We calculated the maximum shift of a host atom and gap between filled and empty levels for 8 tellurium vacancies in crystals that contain tellurium, using PBEsol in VASP, and collected the results in the table that follows.

| crystal | crystal structure | defect | max. shift of a host atom (Å) | gap between filled and empty levels (eV) |
|---|---|---|---|---|
| HgTe | wurtzite | Te vacancy, cell of 35 atoms | 0.87 | 0.1 |
| GeSnTeS | R3m | Te vacancy, cell of 27 atoms | 0.59 | 0.0 |
| MgZn2Te3 | P3m1 | Te vacancy (next to 1 Mg and 3 Zn), cell of 23 atoms | 0.97 | 1.3 |
| TeSe5 | C2 | Te vacancy, cell of 35 atoms | 0.19 | 0.0 |
| K4SnTe4 | P-43m | Te vacancy, cell of 35 atoms | 0.29 | 0.5 |
| MgZn2Cd3Te6 | P3m1 | Te vacancy (site 4 of 6), cell of 35 atoms | 0.94 | 0.7 |
| PbTe | I4/mmm | Te vacancy, +1% biaxial strain in the (001) plane, cell of 31 atoms | 0.54 | 0.1 |
| ZnCd4Te5 | R3m | Te vacancy (site 2 of 5), cell of 29 atoms | 0.83 | 0.7 |

The Te vacancy in MgZn2Te3 comes out with the largest maximum shift of a host atom in the table, 0.97 Å, while the Te vacancy in TeSe5 has the smallest, 0.19 Å. The gap between filled and empty levels and the maximum shift of a host atom go the same way on the whole, in that the larger the one, the larger the other, as a rule rather than without fail. The tendency does not hold for every pair. The Te vacancy in K4SnTe4 has the larger gap between filled and empty levels (0.5 eV against 0.0 eV for the Te vacancy in GeSnTeS), yet its maximum shift of a host atom of 0.29 Å is smaller than that of the Te vacancy in GeSnTeS, at 0.59 Å. Of the crystals here, 3 contain zinc. Their mean maximum shift of a host atom is 0.91 Å, against 0.50 Å for the others.